We calculated the density, Fermi velocity and density of states near the Fermi level of 14 crystals that contain platinum. The method was optB88-vdW, and the program was VASP 6.6.1. The results are in the table. The mean atomic mass was not a result of the calculations. It followed from the formula.

```
crystal,structure,density (g/cm³),mean atomic mass (u),mean Fermi velocity (×10⁵ m/s),DOS within 0.2 eV of the Fermi level (states/eV per atom)
NiPdPt2,Pmmm,15.9,138.82,2.59,1.646
NiPt3,Cu3Au type,18.2,160.98,2.79,1.683
Cu2PtIr,R3m,15.5,128.60,3.36,0.990
Pt2Rh,I4/mmm,18.0,164.36,3.43,2.023
NiCu2Pt,R3m,12.3,95.22,3.51,0.896
CoCu2Pt,R3m,12.2,95.28,3.64,0.851
NiPtMo2,P2/m,12.7,111.42,4.39,1.058
Al2CoPt,Heusler,9.6,76.99,5.56,0.368
PtB,P6_3/mmc,14.9,102.95,5.96,0.391
Zn3Pt,P-6m2,10.7,97.81,7.65,0.375
ZnGa2Pt,P-3m1,9.2,99.98,8.26,0.456
ZnPtSn2,P-3m1,9.4,124.47,8.34,0.416
Au3Pt,P-6m2,18.8,196.50,8.90,0.393
Mg2Pt,antifluorite,6.6,81.23,9.71,0.290
```

Of all the crystals, Pt2Rh reached the highest density of states near the Fermi level: 2.023 states/eV per atom. Mg2Pt had the lowest density of states near the Fermi level: 0.290 states/eV per atom. A higher Fermi velocity generally went with a lower density of states near the Fermi level. This was a tendency, not a strict rule. ZnPtSn2 went against this. Its Fermi velocity was higher than that of Al2CoPt (8.34 ×10⁵ m/s against 5.56 ×10⁵ m/s). Yet its density of states near the Fermi level was higher: 0.416 states/eV per atom against 0.368 states/eV per atom. Among the crystals that contain nickel, 4 in all, the density of states near the Fermi level averaged 1.321 states/eV per atom. The remaining crystals averaged 0.655 states/eV per atom.